### Table of band gaps: crystals that contain mercury

The table lists the band gaps of 8 crystals that contain mercury, calculated with HSE06@PBE in GPAW 26.7.0. Before these calculations, the structures were relaxed using r2SCAN. The mean atomic mass is not a calculated result but follows from the formula.

```
crystal,mean atomic mass (u),band gap (eV)
Hg2SiH2O5 (Imm2),51.13,2.38
Al2HgS4 (I-4),54.68,3.13
CdHgS2 (Cm),94.28,1.18
MgHg3S4 (Pm),94.29,1.17
Zn2CdHg3Se3S3 (P31m),98.17,1.08
Zn5HgTe6 (Cm),107.76,1.64
Zn2BeHg3Te6 (Cm),125.60,0.88
HgTe (P3_221),164.09,1.12
```

At the extremes of band gap stand Al2HgS4 with 3.13 eV and Zn2BeHg3Te6 with 0.88 eV. Crystals with a higher mean atomic mass mostly have a smaller band gap. Compare Zn5HgTe6 and MgHg3S4: the mean atomic mass is 107.76 u against 94.29 u, so higher for Zn5HgTe6, but the band gap of Zn5HgTe6, 1.64 eV, is larger than the 1.17 eV of MgHg3S4.